## Results for crystals of three elements: maximum atomic spin moments

The table lists the maximum atomic spin moments of 9 crystals of three elements, calculated with LDA in FLEUR. Before these calculations, all structures had been relaxed with PBEsol. Of the quantities shown, the mean atomic mass is the one set by the formula alone.

| crystal | structure | mean atomic mass (u) | max. spin moment of an atom (μB) |
|---|---|---|---|
| Cr4CN3 | Cmmm | 33 | 1.4 |
| FeNiB2 | Amm2 | 34 | 0.7 |
| Ni2CuO3 | C2/m | 38 | 1.1 |
| Fe5Co4Pd | P4/mmm | 62 | 2.7 |
| MnCoGe | P6_3/mmc | 62 | 2.2 |
| ZrFe6Ge6 | P6/mmm | 66 | 1.2 |
| GdYN2 | P4/mmm | 69 | 6.9 |
| Co5NiRu2 | P4/mmm | 69 | 1.5 |
| AlFe2W | Heusler | 81 | 0.4 |

No clear link between the mean atomic mass and the maximum atomic spin moment appears in these data. The largest maximum atomic spin moment in the table belongs to GdYN2, at 6.9 μB, and the smallest to AlFe2W, at 0.4 μB.